**Comparison of volume per atom, bulk modulus and estimated Vickers hardness across crystals that contain phosphorus**

This table collects the volume per atom, bulk modulus and estimated Vickers hardness of 13 crystals that contain phosphorus. The values come from GFN1-xTB calculations carried out in tblite 0.8.0.

| crystal | volume per atom (Å³) | bulk modulus (GPa) | estimated Vickers hardness (GPa) |
|---|---|---|---|
| In3AsP2 (Pmn2_1) | 27.0 | 62 | 3.15 |
| GaInAsP (Pmm2) | 24.6 | 65 | 3.82 |
| AlP (R-3m) | 22.8 | 56 | 3.93 |
| Al2Ga2SbAs2P (Aem2) | 23.5 | 64 | 4.04 |
| Ga5SbAs3P (Cm) | 24.6 | 58 | 4.48 |
| Ga3InAs2P2 (Fmm2) | 23.6 | 67 | 4.77 |
| Al2GaIn2P5 (R3m) | 23.5 | 70 | 4.77 |
| Al2InP3 (Imm2) | 23.0 | 69 | 4.84 |
| Ga4InAs2P3 (P1) | 23.3 | 67 | 5.07 |
| Al3Ga3AsP5 (Pmm2) | 22.0 | 60 | 5.11 |
| AlGaAsP (I2_12_12_1) | 22.2 | 65 | 5.12 |
| Al2Ga2InAsP4 (Cm) | 22.6 | 69 | 5.24 |
| Al4AsP3 (P-4m2) | 21.5 | 70 | 5.31 |

No crystal in the table exceeds the estimated Vickers hardness of Al4AsP3, which is 5.31 GPa. None falls below that of In3AsP2, which is 3.15 GPa. A higher estimated Vickers hardness generally goes with a smaller volume per atom. The trend does not hold for Ga3InAs2P2 against AlP. Although Ga3InAs2P2 has a higher estimated Vickers hardness, 4.77 GPa compared with 3.93 GPa, its volume per atom of 23.6 Å³ is larger than the 22.8 Å³ of AlP.